### Crystals that contain magnesium compared by effective electron mass and Young's modulus

None of the values below were measured. The effective electron mass and Young's modulus of these 9 crystals that contain magnesium were calculated with PBEsol in VASP. The column for mean atomic mass is the exception here: it is read off the formula, not computed.

<table>
<tr><th>crystal</th><th>electron mass (mₑ)</th><th>Young's modulus (GPa)</th><th>mean atomic mass (u)</th></tr>
<tr><td>MgZnO2 (Pmc2_1)</td><td>0.27</td><td>115.68</td><td>30.42</td></tr>
<tr><td>Mg3Se2S (P3m1)</td><td>0.21</td><td>43.42</td><td>43.82</td></tr>
<tr><td>Mg2SiGeN4 (Pc)</td><td>0.30</td><td>237.06</td><td>25.67</td></tr>
<tr><td>K2Mg2SbAs (Imma)</td><td>0.14</td><td>40.29</td><td>53.91</td></tr>
<tr><td>MgIr2O4 (spinel)</td><td>0.52</td><td>107.88</td><td>67.53</td></tr>
<tr><td>Mg2Zn3Se2S3 (R3m)</td><td>0.17</td><td>60.84</td><td>49.89</td></tr>
<tr><td>MgZn3Se4 (P-4m2)</td><td>0.11</td><td>63.39</td><td>67.04</td></tr>
<tr><td>Mg4H3F5 (Imm2)</td><td>0.64</td><td>108.22</td><td>16.27</td></tr>
<tr><td>MgCd3Te4 (P-43m)</td><td>0.09</td><td>35.60</td><td>108.99</td></tr>
</table>

As a rule, effective electron mass and Young's modulus rise together in this table. The tendency has exceptions, among them Mg3Se2S and MgZn3Se4. Although the effective electron mass of Mg3Se2S is larger, at 0.21 mₑ against 0.11 mₑ, its Young's modulus is lower: 43.42 GPa against 63.39 GPa.